### Crystals that contain indium: calculated minimum direct gaps

Below are calculated values of the minimum direct gaps for 7 crystals that contain indium, obtained with PBEsol+D3(BJ) in PySCF. We took structures that had already been relaxed with PBEsol. The mean atomic mass listed in the table is taken from the formula rather than from the calculations.

```
crystal            minimum direct gap (eV)  mean atomic mass (u)
In2S3 (P6_1)                           1.6                    65
Al3Ga2InN6 (P3m1)                      1.1                    35
AlInAsP (Pmm2)                         1.0                    62
In2Se3 (P6_1)                          1.0                    93
In2Te3 (P6_1)                          0.7                   122
InP (wurtzite)                         0.6                    73
AlGaIn2S6 (P-6m2)                      0.3                    52
```

Within this table, the mean atomic mass and the minimum direct gap show no clear relation to each other.